## Table of density and mean nearest-neighbour distance: crystals of space group R-3m

Using CP2K at the PBE level, I obtained the density and mean nearest-neighbour distance of 15 crystals of space group R-3m, as listed below. The column of mean atomic mass needs no calculation, since the formula determines it.

| crystal | mean atomic mass (u) | density (g/cm³) | mean nearest-neighbour distance (Å) |
|---|---|---|---|
| Ti2N | 36.58 | 4.816 | 2.0799 |
| CoRu3Si8 | 48.90 | 5.572 | 2.3945 |
| PtRu3 | 124.57 | 14.483 | 2.6754 |
| ZrHfN2 | 74.43 | 10.354 | 2.2622 |
| Sc2GaInN4 | 41.31 | 5.962 | 2.2422 |
| HfNbSi2 | 81.89 | 7.544 | 2.6049 |
| AlInO2 | 43.45 | 5.990 | 2.1719 |
| InCuO2 | 52.59 | 6.028 | 1.9544 |
| LiTiO2 | 21.70 | 3.903 | 2.0813 |
| Ni4CuAgSn2 | 80.45 | 9.284 | 2.5857 |
| WMo | 139.90 | 14.165 | 2.7250 |
| Zr3NbC4 | 51.83 | 6.887 | 2.3077 |
| SrCa2Zr2Nb2O12 | 38.32 | 4.479 | 2.1363 |
| TiPtSi4 | 59.21 | 6.076 | 2.5047 |
| MgCdS2 | 50.21 | 4.223 | 2.6834 |

Crystals with a higher mean atomic mass mostly have a higher density as well. Not every pair follows this. For MgCdS2 the mean atomic mass is 50.21 u and for Sc2GaInN4 it is 41.31 u, so MgCdS2 has the higher mean atomic mass, yet the density of MgCdS2, 4.223 g/cm³, is lower than that of Sc2GaInN4, 5.962 g/cm³. Although the atoms of MgCdS2 are heavier, MgCdS2 is the less dense of the two. The reason is its larger volume per atom, 19.746 Å³ compared with 11.506 Å³ for Sc2GaInN4. In this table PtRu3 has the highest density, 14.483 g/cm³, and LiTiO2 the lowest, 3.903 g/cm³. Of the crystals in the table, 4 contain oxygen. Their mean density is 5.100 g/cm³, against 8.124 g/cm³ for the remaining ones.